### Crystals of space group Amm2 that contain oxygen: band gaps

The following table collects band gaps for 8 crystals of space group Amm2 that contain oxygen. These are calculated values, obtained with PBEsol using the unnamed code. The mean atomic mass follows from the formula alone, so it is not among the calculated results.

| crystal | mean atomic mass (u) | band gap (eV) |
|---|---|---|
| MgO | 20 | 4.6 |
| Al2O3 | 20 | 4.0 |
| PbZrO3 | 69 | 2.6 |
| BaTiO3 | 47 | 2.1 |
| KNbO3 | 36 | 2.0 |
| BaSrTi2O6 | 42 | 1.9 |
| CrO3 | 25 | 1.6 |
| Ti3O4 | 30 | 0.0 |

- Among the crystals in the table, MgO has the largest band gap (4.6 eV), and Ti3O4 has the smallest band gap (0.0 eV).
- For these crystals the mean atomic mass does not follow the band gap in any clear way.
- The 3 crystals that contain titanium have a mean band gap of 1.3 eV, while the others average 3.0 eV.